Table of distance to the site's neighbours and maximum gap near the Fermi level for tin-doped crystals

For 15 tin-doped crystals, I calculated the distance to the site's neighbours and maximum gap near the Fermi level with PBEsol in GPAW 26.7.0, and the results are in the table below.

```json
[
  {"crystal": "AlGaAg2Se4", "crystal structure": "I-4", "defect": "Sn-doped, cell of 32 atoms", "mean distance to neighbours (Å)": 2.679, "max. gap near the Fermi level (eV)": 0.2},
  {"crystal": "GaAs", "crystal structure": "I-4m2", "defect": "Sn-doped, −3% biaxial strain in the (001) plane, cell of 32 atoms", "mean distance to neighbours (Å)": 2.534, "max. gap near the Fermi level (eV)": 0.2},
  {"crystal": "Si5Ge3", "crystal structure": "Pmm2", "defect": "Sn-doped, cell of 32 atoms", "mean distance to neighbours (Å)": 2.547, "max. gap near the Fermi level (eV)": 0.3},
  {"crystal": "SiGe", "crystal structure": "Imm2", "defect": "Sn-doped, cell of 30 atoms", "mean distance to neighbours (Å)": 2.563, "max. gap near the Fermi level (eV)": 0.3},
  {"crystal": "Ga3AlAs4", "crystal structure": "P-43m", "defect": "Sn-doped, cell of 32 atoms", "mean distance to neighbours (Å)": 2.642, "max. gap near the Fermi level (eV)": 0.5},
  {"crystal": "Al5InAs6", "crystal structure": "Cm", "defect": "Sn-doped, cell of 24 atoms", "mean distance to neighbours (Å)": 2.652, "max. gap near the Fermi level (eV)": 0.6},
  {"crystal": "AlAs", "crystal structure": "wurtzite", "defect": "Sn-doped, cell of 36 atoms", "mean distance to neighbours (Å)": 2.654, "max. gap near the Fermi level (eV)": 1.1},
  {"crystal": "Na3AsSe3", "crystal structure": "R3c", "defect": "Sn-doped, cell of 28 atoms", "mean distance to neighbours (Å)": 2.616, "max. gap near the Fermi level (eV)": 1.2},
  {"crystal": "Al2AsP", "crystal structure": "R3m", "defect": "Sn-doped, cell of 28 atoms", "mean distance to neighbours (Å)": 2.572, "max. gap near the Fermi level (eV)": 1.2},
  {"crystal": "Al2CO", "crystal structure": "P-6m2", "defect": "Sn-doped, cell of 32 atoms", "mean distance to neighbours (Å)": 2.168, "max. gap near the Fermi level (eV)": 1.2},
  {"crystal": "ScInN2", "crystal structure": "P3m1", "defect": "Sn-doped, −1% biaxial strain in the (0001) plane, cell of 36 atoms", "mean distance to neighbours (Å)": 2.088, "max. gap near the Fermi level (eV)": 1.3},
  {"crystal": "Na3AsS4", "crystal structure": "I-43m", "defect": "Sn-doped, cell of 32 atoms", "mean distance to neighbours (Å)": 2.395, "max. gap near the Fermi level (eV)": 1.4},
  {"crystal": "SrTiO3", "crystal structure": "I4/mcm", "defect": "Sn-doped, cell of 40 atoms", "mean distance to neighbours (Å)": 2.029, "max. gap near the Fermi level (eV)": 2.0},
  {"crystal": "LaYAl2O6", "crystal structure": "R32", "defect": "Sn-doped, cell of 40 atoms", "mean distance to neighbours (Å)": 2.132, "max. gap near the Fermi level (eV)": 3.2},
  {"crystal": "TiSi2O6", "crystal structure": "C222", "defect": "Sn-doped, cell of 36 atoms", "mean distance to neighbours (Å)": 1.922, "max. gap near the Fermi level (eV)": 3.9}
]
```

There is a tendency for a larger maximum gap near the Fermi level to come with a smaller distance to the site's neighbours. Against this, Sn-doped AlAs has a larger maximum gap near the Fermi level than Sn-doped GaAs (1.1 eV against 0.2 eV), while its distance to the site's neighbours is larger: 2.654 Å against 2.534 Å. Comparing Sn-doped Na3AsSe3 with Sn-doped Si5Ge3 also breaks the pattern. With 1.2 eV, Sn-doped Na3AsSe3 has the larger maximum gap near the Fermi level of the two (against 0.3 eV for Sn-doped Si5Ge3), while its distance to the site's neighbours of 2.616 Å is larger than the 2.547 Å of Sn-doped Si5Ge3. Averaged over the 4 crystals that contain oxygen, the maximum gap near the Fermi level comes to 2.6 eV. For the rest it is 0.8 eV.